The table below lists the formation energy, density and volume per atom of 15 crystals that contain rhodium, all calculated at the MACE-MPA-0 level with MACE.

```
crystal         structure  formation energy (eV/atom)  density (g/cm³)  volume per atom (Å³)
Mn2Rh2Bi3Sb            Pm                      -0.132            10.06                 21.96
NiCuRh4S8           F-43m                      -0.456             5.59                 16.77
AlCuRh               Pmmm                       0.045             6.62                 16.16
Ta3NbRh12           Im-3m                      -0.589            13.04                 14.89
PtRh               P4/mmm                      -0.019            16.66                 14.85
Al4Pt3Rh               R3                      -1.053            11.40                 14.49
Rh5Ir                C2/m                      -0.007            13.80                 14.18
MgRh6P4             P-6m2                      -0.752             8.19                 14.11
Rh3Ru          Cu3Au type                       0.043            12.07                 14.09
RhRu                 R-3m                       0.073            12.04                 14.07
RhRu3                Pmm2                       0.008            12.14                 13.89
Co2PtRh              P2/m                       0.150            12.56                 13.75
CuRh                 P3m1                       0.055            10.39                 13.30
Al6Ni2PtRh2Ir        I4mm                      -0.888             9.14                 13.21
MnCoRhGe            F-43m                      -0.323             9.17                 13.10
```

No crystal in the table exceeds Mn2Rh2Bi3Sb in volume per atom (21.96 Å³), and none falls below MnCoRhGe (13.10 Å³). As far as these crystals are concerned, the volume per atom and the formation energy seem to vary independently. With volumes per atom of 14.11 Å³ and 13.89 Å³, MgRh6P4 and RhRu3 are hardly distinguishable in this respect, yet the formation energy is -0.752 eV/atom for the one and 0.008 eV/atom for the other.